The table lists the formation energy, mean nearest-neighbour distance and density of 12 crystals that contain zinc, all calculated with PBEsol+D3(BJ) in SIESTA.

| crystal | formation energy (eV/atom) | mean nearest-neighbour distance (Å) | density (g/cm³) |
|---|---|---|---|
| ZnHgAsI (P3m1) | -0.15 | 2.58 | 7.0 |
| Zn3Hg3Te5S (P3m1) | -0.13 | 2.62 | 6.9 |
| ZnSnO3 (R-3) | -1.75 | 2.03 | 6.8 |
| MgZn2O3 (P-3m1) | -2.03 | 2.10 | 6.0 |
| ZnO (wurtzite) | -1.55 | 1.96 | 5.8 |
| Zn4Te2SeS (P-42m) | -0.35 | 2.44 | 5.4 |
| Zn4TeSeS2 (P-42m) | -0.51 | 2.39 | 5.0 |
| Zn2SeS (F-43m) | -0.63 | 2.36 | 4.8 |
| MgZnGe2As4 (I-4) | -0.10 | 2.45 | 4.8 |
| Zn4SeS3 (P-43m) | -0.71 | 2.34 | 4.6 |
| ZnCdS2O8 (Amm2) | -1.40 | 1.61 | 4.5 |
| Zn2BrCl3 (P-6m2) | -0.88 | 2.40 | 3.6 |

Zn3Hg3Te5S shows the largest mean nearest-neighbour distance in the table (2.62 Å), ZnCdS2O8 the smallest (1.61 Å). Sorting the table by formation energy shows the mean nearest-neighbour distance increasing for the most part.

An exception is ZnCdS2O8: its formation energy is higher than that of MgZn2O3 (-1.40 eV/atom against -2.03 eV/atom), yet its mean nearest-neighbour distance is smaller (1.61 Å against 2.10 Å). Another exception is found for Zn2SeS and Zn2BrCl3. The formation energy of Zn2SeS (-0.63 eV/atom) is higher than that of Zn2BrCl3 (-0.88 eV/atom), whereas the mean nearest-neighbour distance of Zn2SeS, at 2.36 Å, is smaller than the 2.40 Å obtained for Zn2BrCl3.